The band gap and ionisation energy shown here for 10 films that contain gallium were obtained by calculation, with PBE+D3 as the method and SIESTA as the program. The geometry of each crystal comes from an earlier relaxation with PBEsol.

| crystal | crystal structure | film | band gap (eV) | ionisation energy (eV) |
|---|---|---|---|---|
| GaN(10-10) | – | 14 Å, Ga at the surface | 1.76 | 5.6 |
| Al2GaInSb4(010) | Cm | 8.8 Å | 0.75 | 4.6 |
| Ga2InSb2P(010) | Imm2 | 8.6 Å | 0.20 | 4.3 |
| Al3Ga2As3P2(100) | Imm2 | 5.9 Å | 0.20 | 5.1 |
| GaAlAs2(11-20) | P3m1 | 8.0 Å | 1.51 | 5.3 |
| Ga5AsP4(11-20) | R3m | 7.8 Å | 1.17 | 5.2 |
| GaIn3P4(11-20) | R3m | 6.1 Å | 0.58 | 5.1 |
| GaP(10-10) | wurtzite | 6.6 Å | 1.50 | 5.2 |
| Ga2O3(100) | C2/m | 11.9 Å | 2.19 | 7.0 |
| AlGaInSb3(100) | Imm2 | 4.4 Å | 1.04 | 4.7 |

If we compare the band gap with the ionisation energy, we find that the two rise together for the most part. One exception is Al2GaInSb4(010) compared with Al3Ga2As3P2(100). Although the band gap of Al2GaInSb4(010) is larger, at 0.75 eV against 0.20 eV, its ionisation energy of 4.6 eV is lower than the 5.1 eV of Al3Ga2As3P2(100). Averaged over the 4 crystals that contain indium, the band gap comes to 0.64 eV. For the remaining crystals the mean is 1.39 eV.